Calculations with HSE06+D3(BJ), carried out in VASP, gave the maximum atomic spin moment and gap between filled and empty levels of 8 point defects in crystals that contain gallium shown in the table. Prior to these calculations, the structures were relaxed with PBEsol.

| crystal | crystal structure | defect | max. spin moment of an atom (μB) | gap between filled and empty levels (eV) |
|---|---|---|---|---|
| Al3GaO6 | R3 | Pb-doped, cell of 40 atoms | 0.310 | 1.2 |
| Ga2In2TeSe3 | – | 8.33% As, sheet | 0.151 | 0.3 |
| Ga2SeS | – | Ga vacancy (next to 1 Ga and 3 Se), sheet, cell of 35 atoms | 0.260 | 0.6 |
| GaSe | – | Sn-doped, sheet, cell of 36 atoms | 0.161 | 0.4 |
| GaInN2 | P3m1 | Ga vacancy (site 1 of 2), cell of 31 atoms | 0.591 | 0.9 |
| AlGaInP3 | P3m1 | Si-doped, cell of 36 atoms | 0.074 | 0.0 |
| GaIn3N4 | P3m1 | N vacancy (site 3 of 4), cell of 31 atoms | 0.095 | 0.0 |
| GaAlAs2 | R3m | As interstitial, cell of 29 atoms | 0.172 | 0.7 |

- When the crystals were compared pairwise, the one with the larger gap between filled and empty levels usually also had the larger maximum atomic spin moment.
- The trend was broken by Pb-doped Al3GaO6 and the Ga vacancy in GaInN2: although the gap between filled and empty levels was larger for Pb-doped Al3GaO6 (1.2 eV) than for the Ga vacancy in GaInN2 (0.9 eV), the maximum atomic spin moment of Pb-doped Al3GaO6 was smaller, at 0.310 μB against 0.591 μB.
- Of the crystals in the table, the Ga vacancy in GaInN2 had the largest maximum atomic spin moment (0.591 μB) and Si-doped AlGaInP3 the smallest maximum atomic spin moment (0.074 μB).